### Results for films with (11-20) faces that contain scandium: band gap and surface energy

Calculations with PBEsol in Quantum ESPRESSO give the band gap and surface energy of 9 films with (11-20) faces that contain scandium, collected in the table.

```
crystal           crystal structure    film  band gap (eV)  surface energy (J/m²)
ScGaInN3(11-20)                P3m1   7.9 Å            0.0                    2.1
Y2ScInN4(11-20)                R-3m   6.7 Å            1.0                    2.0
ScGaIn2N4(11-20)               R-3m   6.4 Å            0.0                    1.8
ScAlN2(11-20)                  P3m1  10.0 Å            2.2                    1.5
YSc(11-20)                  WC type  10.3 Å            0.0                    1.2
La2ScAlO6(11-20)                R-3  11.1 Å            3.8                    1.2
Sc4CdPb(11-20)                P-6m2   5.0 Å            0.0                    1.1
ScZnInO4(11-20)                 R3m   8.5 Å            1.9                    1.1
ScCu2IN2(11-20)               P-6m2   8.1 Å            0.0                    0.6
```

The highest surface energy belongs to ScGaInN3(11-20) (2.1 J/m²), the lowest to ScCu2IN2(11-20) (0.6 J/m²). The data give no clear link between the surface energy and the band gap. The 4 crystals that contain indium have a mean surface energy of 1.8 J/m², the others one of 1.1 J/m².